For 18 crystals that contain copper, the mean nearest-neighbour distance, density and formation energy were calculated with PBE, using VASP, and are summarised in the table. The mean atomic mass follows directly from the formula of each crystal and is not a calculated result. Some of the crystals considered exist only on paper. Calculations of this kind do not settle whether all of them can be made.

| crystal | mean nearest-neighbour distance (Å) | density (g/cm³) | mean atomic mass (u) | formation energy (eV/atom) |
|---|---|---|---|---|
| V2Cu2O7 (C2/m) | 1.75 | 3.3 | 31.00 | -1.714 |
| NaCuH2Se2 (Pccm) | 1.91 | 3.3 | 41.08 | -0.263 |
| LaYCuO4 (Aem2) | 2.10 | 6.3 | 50.77 | -2.587 |
| Cu2PbPN (P4/mmm) | 2.26 | 7.7 | 75.85 | 0.513 |
| Cu4SnAs10 (R3m) | 2.41 | 5.4 | 74.81 | 0.037 |
| NiCuPt (half-Heusler) | 2.44 | 11.7 | 105.77 | 0.371 |
| MgCuPCl (P4/mmm) | 2.45 | 3.6 | 38.57 | -0.380 |
| Nb2Co8CuMo (P-4m2) | 2.47 | 9.2 | 68.06 | -0.046 |
| Cu2Ru (antifluorite) | 2.49 | 8.0 | 76.05 | 0.892 |
| CoNiCuPt (Pmmm) | 2.60 | 12.5 | 94.06 | -0.002 |
| FeCu5Sn6 (R-3) | 2.60 | 7.9 | 90.49 | 0.015 |
| Al2Cu5Ag (Amm2) | 2.61 | 7.5 | 59.95 | -0.129 |
| YCu4Au (F-43m) | 2.66 | 9.8 | 90.01 | -0.342 |
| Mg3CdCu2Te6 (Pm) | 2.70 | 4.7 | 89.83 | -0.455 |
| In7Cu4Sb (R3m) | 2.76 | 7.4 | 98.31 | -0.009 |
| NiCuAg4Sn2 (Pmm2) | 2.82 | 9.4 | 98.89 | 0.040 |
| Ba2CuTe3 (P-6) | 2.82 | 4.0 | 120.17 | -0.820 |
| InCuSn (I4mm) | 2.88 | 7.6 | 99.03 | 0.103 |

A larger mean nearest-neighbour distance mostly goes with a higher mean atomic mass. An exception is seen for Mg3CdCu2Te6 and NiCuPt: Mg3CdCu2Te6 has the larger mean nearest-neighbour distance of the two (2.70 Å against 2.44 Å), yet its mean atomic mass is lower (89.83 u against 105.77 u).

For NiCuPt (2.44 Å) and Nb2Co8CuMo (2.47 Å), the mean nearest-neighbour distance is nearly the same, whereas the mean atomic mass is 105.77 u for the former and 68.06 u for the latter. At the ends of the range of the mean nearest-neighbour distance stand InCuSn (2.88 Å) and V2Cu2O7 (1.75 Å).